This table collects calculated densities of states near the Fermi level for 14 crystals that contain molybdenum, obtained with optB88-vdW in VASP. Structure relaxation had been done separately with r2SCAN. The mean atomic mass is fixed by the formula of each crystal.

```
crystal,structure,mean atomic mass (u),DOS within 0.2 eV of the Fermi level (states/eV per atom)
MoSiC2,R3m,37,0.4
TiAlMoC,P-3m1,46,0.3
MoN,P6_3/mmc,55,0.4
Ti2Mo,I4/mmm,64,1.7
V2Mo,I4/mmm,66,1.2
Mo2B,I4/mcm,68,0.7
WMo2C3,P-6m2,69,0.2
RuMoN,I-4m2,70,0.8
MoAs,Pnma,85,0.6
HfWMoC2,R3m,96,0.7
TaWMoC2,R3m,97,0.5
WMo2,C2/m,125,0.6
W5Mo,C2/m,169,0.5
W6Mo,C2/m,171,0.5
```

In this set, the mean atomic mass does not follow the density of states near the Fermi level in any clear way. The mean density of states near the Fermi level is 0.4 states/eV per atom for the 5 crystals that contain carbon and 0.8 states/eV per atom for the others.